Density, volume per atom and lattice parameter b of crystals of space group P2/m that contain oxygen

The density, volume per atom and lattice parameter b tabulated here were calculated for 15 crystals of space group P2/m that contain oxygen. The calculations used LDA and were run in SIESTA. Unlike the other columns, the mean atomic mass is taken from the formula rather than from the calculations.

```
crystal    density (g/cm³)  mean atomic mass (u)  volume per atom (Å³)  b (Å)
BaSrTl4O4              9.0                   111                  20.3   3.65
HfSn3O8                7.6                    55                  12.1   3.21
TaVO5                  6.2                    45                  11.9   3.58
Hf3WO8                 9.9                    71                  11.8   3.11
GaCd4CuO6              8.2                    57                  11.5   3.13
TaNb3O8                7.1                    49                  11.4   2.87
Ta3NbO8                9.3                    64                  11.4   2.86
Ta3WO8                10.5                    71                  11.2   2.79
WMo3O8                 7.8                    50                  10.7   2.68
Ir3WO8                11.7                    74                  10.5   3.08
Ru3WO8                 8.2                    51                  10.4   3.02
NaZnO4                 4.2                    25                  10.2   3.10
TiNbV2O8               5.1                    31                  10.1   2.89
Zn4GaCuO6              7.2                    41                   9.4   2.99
Mg4GaCuO6              4.8                    27                   9.3   2.99
```

On balance, a higher mean atomic mass goes with a higher density in this set. An exception is BaSrTl4O4 compared with Ta3WO8: although the mean atomic mass of BaSrTl4O4 is higher (111 u against 71 u), its density is lower (9.0 g/cm³ against 10.5 g/cm³). The lower density of BaSrTl4O4 compared with Ta3WO8, despite its heavier atoms, is explained by its volume per atom: 20.3 Å³, as opposed to 11.2 Å³. Calculations of this sort leave open whether each of these crystals can be made. Some have so far existed only on paper.